### Calculated longitudinal speed of sound and Poisson's ratio of crystals of space group P4/mmm

Below you will find 9 crystals of space group P4/mmm, together with their longitudinal speed of sound and Poisson's ratio. These numbers were calculated using SIESTA and WC. The mean atomic mass is fixed by the formula alone, so it does not depend on the calculations.

| crystal | mean atomic mass (u) | longitudinal speed of sound (km/s) | Poisson's ratio |
|---|---|---|---|
| Y2ZnRh | 86.5 | 4.357 | 0.3329 |
| LaSnPb2 | 168.0 | 3.043 | 0.3085 |
| Sr2ZrPbO6 | 57.0 | 6.174 | 0.2688 |
| TiIn | 81.3 | 5.079 | 0.2677 |
| CaCuO2 | 33.9 | 6.973 | 0.2668 |
| LiPSe2 | 49.0 | 5.264 | 0.2594 |
| TiAl | 37.4 | 7.396 | 0.2548 |
| TiGa | 58.8 | 5.882 | 0.2542 |
| ZrTaC2 | 74.0 | 7.423 | 0.2092 |

In most cases, a crystal whose longitudinal speed of sound is higher has a lower Poisson's ratio. Not every pair follows this. The Poisson's ratio of Sr2ZrPbO6 (0.2688) is higher than that of LiPSe2 (0.2594), even though Sr2ZrPbO6 has a higher longitudinal speed of sound, 6.174 km/s against 5.264 km/s. Comparing CaCuO2 with TiGa gives another counter-example. Of the two, CaCuO2 has the higher longitudinal speed of sound, 6.973 km/s rather than 5.882 km/s, and yet the Poisson's ratio of CaCuO2, 0.2668, is higher than the 0.2542 found for TiGa. The highest Poisson's ratio in this table is that of Y2ZnRh, 0.3329, while the lowest is that of ZrTaC2, 0.2092. For TiAl 0.2548, TiGa 0.2542, TiIn 0.2677, where a single element moves down its group, the Poisson's ratio does not rise or fall consistently.